I ran PBE0@PBE calculations in GPAW for 10 crystals that contain gallium, and the table collects the resulting minimum direct gaps. The geometries were relaxed beforehand, using r2SCAN+D3(BJ). I include the mean atomic mass for reference. It depends only on the formula.

| crystal | mean atomic mass (u) | minimum direct gap (eV) |
|---|---|---|
| GaS (P6_3/mmc) | 51 | 3.41 |
| Ga4SeS3 (Cm) | 57 | 2.91 |
| Ga2SeS (R3m) | 63 | 2.73 |
| Ga2SeS (P-6m2) | 63 | 2.72 |
| GaSe (R3m) | 74 | 2.31 |
| GaTe (C2/m) | 99 | 2.17 |
| Ga8Te3Se3S2 (Pm) | 78 | 2.04 |
| Ga3In3TeSe5 (Cm) | 90 | 1.83 |
| GaInSe2 (P3m1) | 86 | 1.81 |
| GaIn3TeSe3 (Pm) | 97 | 1.52 |

I see a general tendency for the minimum direct gap to be smaller when the mean atomic mass is higher. It is a tendency, not a law. The rule does not hold for GaTe compared with GaInSe2. Its mean atomic mass is higher (99 u versus 86 u), but its minimum direct gap is larger (2.17 eV versus 1.81 eV).